**Table of ionisation energy, minimum direct gap and electron affinity for sheets that contain indium**

Listed below are 11 sheets that contain indium and their ionisation energy, minimum direct gap and electron affinity, each computed in VASP 6.6.1 with HSE06. The crystal structures used here had previously been relaxed with PBE+D3(BJ).

```
crystal                          form  ionisation energy (eV)  minimum direct gap (eV)  electron affinity (eV)
InClO                        2 layers                    8.72                      4.2                    4.72
InBiTeSe2                single layer                    5.67                      1.0                    4.71
InAgI4                   single layer                    6.30                      1.9                    4.65
InS                          2 layers                    6.61                      2.3                    4.30
InAgCl4                      2 layers                    7.67                      3.4                    4.29
InSe       parallel, Se over a hollow                    6.05                      1.8                    4.27
GaInSeS                  single layer                    6.39                      2.3                    4.11
InTe          turned 180°, Te over In                    5.40                      1.7                    3.85
GaInTe2                      2 layers                    5.27                      1.5                    3.83
InCuTe2                      3 layers                    4.84                      1.1                    3.76
Ga5InTe6                 single layer                    5.35                      2.0                    3.32
```

The ionisation energies roughly follow the minimum direct gaps, with the higher ionisation energies found mostly among the crystals of larger minimum direct gap. This does not hold for GaInTe2 compared with InBiTeSe2. With a larger minimum direct gap, 1.5 eV versus 1.0 eV, GaInTe2 nonetheless has a lower ionisation energy, 5.27 eV versus 5.67 eV. Of the crystals listed, InClO has the largest minimum direct gap, 4.2 eV, and InBiTeSe2 has the smallest minimum direct gap, 1.0 eV.